### A table of mean nearest-neighbour distance, longitudinal speed of sound, Debye temperature and density for crystals of space group P2/m

The table lists the mean nearest-neighbour distance, longitudinal speed of sound, Debye temperature and density of 9 crystals of space group P2/m. All values were calculated with EAM in LAMMPS 22 Jul 2025.

```
crystal	mean nearest-neighbour distance (Å)	longitudinal speed of sound (km/s)	elastic Debye temperature (K)	density (g/cm³)
FeCo2Ni	2.50	5.29	390	8.65
FeCo2Pt	2.55	4.38	286	12.91
FeCo2Pd	2.59	5.02	345	9.42
CoPd2Pt	2.68	4.93	316	14.00
AgW3	2.72	4.90	335	16.46
TaW6Mo	2.73	5.15	368	17.81
TaWMo2	2.73	5.39	374	14.24
ZrW2Mo	2.75	5.24	361	13.55
Ag2Au2Pt	2.80	3.49	198	16.40
```

The highest Debye temperature belongs to FeCo2Ni (390 K), the lowest Debye temperature to Ag2Au2Pt (198 K). On the whole, the longitudinal speed of sound and the Debye temperature rise together, though not in every case. Compare CoPd2Pt and AgW3. The longitudinal speed of sound is 4.93 km/s for CoPd2Pt and 4.90 km/s for AgW3, so CoPd2Pt has the higher longitudinal speed of sound. Still, its Debye temperature of 316 K is lower than the 335 K of AgW3.